**Table of elastic constant C44 and elastic constant C12 for crystals that contain boron**

The table below lists the elastic constant C44 and elastic constant C12 of 15 crystals that contain boron. I calculated all values with PET-OMat-S in UPET.

```json
[
  {"crystal": "In4BSb5", "structure": "R3m", "C44 (GPa)": 18.1, "C12 (GPa)": 33.32},
  {"crystal": "Mg6Zn2BN", "structure": "P4/mmm", "C44 (GPa)": 29.7, "C12 (GPa)": 27.18},
  {"crystal": "ScIn3B3", "structure": "R3m", "C44 (GPa)": 30.3, "C12 (GPa)": 18.53},
  {"crystal": "Li2InBS4", "structure": "I-4", "C44 (GPa)": 33.5, "C12 (GPa)": 26.82},
  {"crystal": "AlBSb2", "structure": "R3m", "C44 (GPa)": 35.4, "C12 (GPa)": 32.63},
  {"crystal": "GaIn2B2P5", "structure": "R3m", "C44 (GPa)": 37.6, "C12 (GPa)": 42.93},
  {"crystal": "Al2B2P3N", "structure": "P3m1", "C44 (GPa)": 63.8, "C12 (GPa)": 45.52},
  {"crystal": "ScVB2O6", "structure": "R-3", "C44 (GPa)": 70.0, "C12 (GPa)": 135.90},
  {"crystal": "GaB5As3P3", "structure": "P3m1", "C44 (GPa)": 74.5, "C12 (GPa)": 52.64},
  {"crystal": "LaCeB8C4", "structure": "I4/mmm", "C44 (GPa)": 76.2, "C12 (GPa)": 227.75},
  {"crystal": "CoRuB2", "structure": "I-4m2", "C44 (GPa)": 97.6, "C12 (GPa)": 218.75},
  {"crystal": "TiB", "structure": "I4_1/amd", "C44 (GPa)": 172.5, "C12 (GPa)": 113.16},
  {"crystal": "NbMnB", "structure": "P-62m", "C44 (GPa)": 195.2, "C12 (GPa)": 141.78},
  {"crystal": "CrMoB4", "structure": "P-6m2", "C44 (GPa)": 216.6, "C12 (GPa)": 134.41},
  {"crystal": "B2PN", "structure": "P-4m2", "C44 (GPa)": 226.6, "C12 (GPa)": 63.51}
]
```

Crystals with a higher elastic constant C44 mostly have a higher elastic constant C12 as well. The tendency does not hold for B2PN and LaCeB8C4. The elastic constant C44 of B2PN is 226.6 GPa and that of LaCeB8C4 is 76.2 GPa, but the elastic constant C12 of B2PN, 63.51 GPa, is lower than the 227.75 GPa of LaCeB8C4. The highest elastic constant C12 in the table belongs to LaCeB8C4, at 227.75 GPa, and the lowest to ScIn3B3, at 18.53 GPa. Not all of these crystals are known to be makeable, and calculations of this kind cannot settle that. Some exist only on paper.